Listed below are the minimum direct gap, density and formation energy of 12 crystals of space group P4/mmm, as calculated with r2SCAN in the unnamed code.

```
crystal,minimum direct gap (eV),density (g/cm³),formation energy (eV/atom)
K2NiCl4,0.994,2.32,-1.6315
Na2ClF,6.132,2.34,-2.3763
SrTiAl2O6,1.023,4.83,-2.8795
KLaZr2Se6,0.693,4.88,-1.5971
Cu2ClF,1.427,5.43,-0.6922
KScSn2O6,2.796,5.45,-2.0546
LiZr2BiO6,2.876,5.94,-2.6212
Ba2ScSbO6,1.399,6.39,-2.8686
BaHfAl2O6,3.017,7.42,-3.1308
LuAl2BiO6,3.679,8.70,-2.7885
SrHf2PbO6,3.731,8.85,-3.1698
Hf3TiO8,1.794,9.45,-3.5263
```

The highest density in the table belongs to Hf3TiO8, at 9.45 g/cm³, and the lowest to K2NiCl4, at 2.32 g/cm³. Sorting by formation energy brings out a trend: the density is mostly lower where the formation energy is higher, even if not in every case. One exception is Cu2ClF: its formation energy is higher than that of Na2ClF (-0.6922 eV/atom against -2.3763 eV/atom), yet its density is higher, at 5.43 g/cm³ against 2.34 g/cm³. With a formation energy of -2.0546 eV/atom against -2.8795 eV/atom for SrTiAl2O6, KScSn2O6 has the higher formation energy of the two. Here too the tendency fails, since the density of KScSn2O6 (5.45 g/cm³) is higher than that of SrTiAl2O6 (4.83 g/cm³).